Mean nearest-neighbour distance, formation energy and density across crystals of space group C2/m that contain nitrogen

Let me start with what is in the table: 11 crystals of space group C2/m that contain nitrogen and their mean nearest-neighbour distance, formation energy and density, each value from a SIESTA calculation with LDA.

| crystal | mean nearest-neighbour distance (Å) | formation energy (eV/atom) | density (g/cm³) |
|---|---|---|---|
| Zr5HfN6 | 2.244 | -2.4424 | 8.598 |
| ZrTiN2 | 2.136 | -2.3512 | 6.615 |
| B3PN2 | 1.510 | -0.8187 | 2.428 |
| ZrSi3Ge2N8 | 1.854 | -1.0786 | 5.279 |
| Ta2CN | 2.173 | -1.1729 | 15.252 |
| B3AsN2 | 1.568 | -0.7802 | 3.886 |
| YSc3In2P2N4 | 2.274 | -1.2396 | 5.421 |
| TaNbN2 | 2.127 | -1.5881 | 12.005 |
| B3SbN4 | 1.539 | -0.9873 | 4.133 |
| B3SbN2 | 1.610 | -0.6036 | 4.545 |
| YSc4AlIn2N8 | 2.209 | -1.7792 | 5.791 |

As a rough rule in this table, a higher formation energy goes along with a smaller mean nearest-neighbour distance, with some exceptions. Not every pair fits. With -1.2396 eV/atom, YSc3In2P2N4 has a higher formation energy than ZrTiN2 (-2.3512 eV/atom), and still its mean nearest-neighbour distance of 2.274 Å is larger than that of ZrTiN2, 2.136 Å. Look at this series, where one element moves down its group and nothing else changes: B3PN2 -0.8187 eV/atom, B3AsN2 -0.7802 eV/atom, B3SbN2 -0.6036 eV/atom. The formation energy goes up every time.